Table of minimum direct gaps for crystals of two elements

I ran B3PW91 calculations in PySCF for 8 crystals of two elements. The table gives their minimum direct gaps. The structures were not relaxed with the method used here. That step was done with PBE. Unlike the other columns, the mean atomic mass is fixed by the formula.

| crystal | minimum direct gap (eV) | mean atomic mass (u) |
|---|---|---|
| SiC (zinc blende) | 6.19 | 20 |
| CaS (rock salt) | 5.20 | 36 |
| ZnS (P6_3mc) | 3.40 | 49 |
| ZnS (wurtzite) | 3.39 | 49 |
| SiGe (Pmna) | 1.63 | 50 |
| InP (zinc blende) | 1.43 | 73 |
| GeTe (rock salt) | 1.06 | 100 |
| GeSn (wurtzite) | 0.42 | 96 |

Minimum direct gap and mean atomic mass mostly move in opposite directions. Where the minimum direct gap is larger, the mean atomic mass is usually lower. GeTe is one case that doesn't fit. Its minimum direct gap of 1.06 eV is larger than the 0.42 eV of GeSn. Its mean atomic mass of 100 u is higher than the 96 u of GeSn. Split the table by whether the crystals contain germanium. The 3 that do average 1.04 eV in minimum direct gap, the others 3.92 eV. For minimum direct gap, SiC is at the top with 6.19 eV. GeSn is at the bottom with 0.42 eV.